I computed elastic constant C33 and minimum optical phonon frequency for 6 crystals that contain antimony with PBEsol, using the unnamed plane-wave code. The results are in the table.

| crystal | structure | C33 (GPa) | min. optical phonon at Γ (cm⁻¹) |
|---|---|---|---|
| GaInSb2 | R-3m | 69.0 | 72.33 |
| K2TiSb2S6 | P-3 | 51.1 | 67.05 |
| Al3SbAs2 | P3m1 | 127.1 | 50.64 |
| ZnGeSb2 | I-42d | 77.7 | 47.62 |
| Ga7Sb2As2P3 | R3m | 139.9 | 31.71 |
| GaInSb2 | P3m1 | 96.4 | 30.92 |

GaInSb2 (R-3m) has the highest minimum optical phonon frequency in the table, 72.33 cm⁻¹. GaInSb2 (P3m1) has the lowest, 30.92 cm⁻¹. Crystals with a higher elastic constant C33 mostly have a lower minimum optical phonon frequency. One exception: GaInSb2 (R-3m) has a higher elastic constant C33 than K2TiSb2S6, 69.0 GPa against 51.1 GPa, but its minimum optical phonon frequency is higher, 72.33 cm⁻¹ against 67.05 cm⁻¹.